# Crystals of four elements: calculated longitudinal speed of sound, Young's modulus, effective hole mass and Poisson's ratio

The longitudinal speed of sound, Young's modulus, effective hole mass and Poisson's ratio of 9 crystals of four elements are tabulated below. I obtained them from calculations with PBEsol, carried out in the unnamed code.

| crystal | structure | longitudinal speed of sound (km/s) | Young's modulus (GPa) | hole mass (mₑ) | Poisson's ratio |
|---|---|---|---|---|---|
| La2SiGeO7 | Cm | 5.434 | 77 | 1.49 | 0.381 |
| ZnBe2Cd3Te6 | P1 | 3.638 | 55 | 0.23 | 0.306 |
| Y2Sc2InN5 | C2/m | 7.576 | 291 | 0.55 | 0.232 |
| CdPb3Te2Se2 | R3m | 3.123 | 55 | 0.27 | 0.325 |
| LiInSeS | I2_12_12_1 | 3.739 | 39 | 0.60 | 0.319 |
| AlIn5As2P4 | Cm | 4.775 | 83 | 0.12 | 0.289 |
| Zr3TiCo4Sb4 | P-43m | 5.690 | 213 | 1.32 | 0.265 |
| Cs3LaLu2S6 | C2/m | 3.876 | 65 | 0.63 | 0.257 |
| NaGaSnS4 | I-4 | 3.304 | 26 | 0.99 | 0.298 |

I find the highest Young's modulus for Y2Sc2InN5, 291 GPa, and the lowest Young's modulus for NaGaSnS4, 26 GPa. Sorting the table by Young's modulus puts most crystals in a similar order by longitudinal speed of sound, so a higher Young's modulus usually means a higher longitudinal speed of sound. One exception is CdPb3Te2Se2: its Young's modulus is higher than that of LiInSeS (55 GPa against 39 GPa), yet its longitudinal speed of sound is lower (3.123 km/s against 3.739 km/s). Taking only the 3 crystals that contain sulfur, I get a mean Young's modulus of 43 GPa, compared with 129 GPa for all other entries.